For 17 crystals that contain selenium, the minimum optical phonon frequency, mean nearest-neighbour distance, Poisson's ratio and density were calculated in SevenNet at the SevenNet-0+D3(BJ) level and are listed in the table.

```
crystal             min. optical phonon at Γ (cm⁻¹)  mean nearest-neighbour distance (Å)  Poisson's ratio  density (g/cm³)
P2Se3 (P2_1/c)                                 15.3                               2.3125             0.34             4.11
InSe (P6_3/mmc)                                10.6                               2.6641             0.38             5.40
BiSbTeSe2 (P2/m)                               33.3                               2.8712             0.35             7.08
PtSn2SeS5 (Cm)                                 49.9                               2.4735             0.31             5.96
InSb3Te5Se (Pm)                                36.0                               2.9618             0.38             6.58
Sc2Sb2Te5Se (R3m)                              15.5                               2.8959             0.36             6.01
Al4Te2SeS (P3m1)                               23.2                               2.5006             0.32             3.77
Al4TeSeS2 (R3m)                                23.7                               2.4285             0.29             3.28
Al4TeSeS2 (P3m1)                               23.0                               2.4282             0.30             3.28
HfPtSnSe6 (P3m1)                               13.7                               2.6391             0.33             7.60
Sn3Se2S4 (C2/m)                                33.6                               2.6074             0.26             5.01
Bi2Sb2Te5Se (C2/m)                             30.4                               3.0272             0.37             7.23
Bi3SbTe4Se2 (Cm)                               28.8                               2.9859             0.36             7.54
Sn2Se3S (C2/m)                                 22.9                               2.6836             0.32             5.78
Ga2In2SeS3 (Cm)                                32.8                               2.4017             0.32             4.57
BiSbTeSe2 (C2/m)                               30.0                               2.8670             0.36             7.07
In2SeS (P-3m1)                                 19.5                               2.5979             0.33             5.05
```

- The mean Poisson's ratio is 0.31 for the 8 crystals that contain sulfur and 0.36 for all others.
- The Poisson's ratio and the mean nearest-neighbour distance tend to rise together: where the Poisson's ratio is higher, the mean nearest-neighbour distance is usually larger.
- Compare P2Se3 and Sn3Se2S4: the Poisson's ratio of P2Se3 is higher (0.34 against 0.26), while its mean nearest-neighbour distance of 2.3125 Å is smaller than the 2.6074 Å of Sn3Se2S4.
- The same happens for InSe compared with Sc2Sb2Te5Se. With 0.38 against 0.36, InSe has the higher Poisson's ratio of the two, while its mean nearest-neighbour distance (2.6641 Å) is smaller than that of Sc2Sb2Te5Se (2.8959 Å).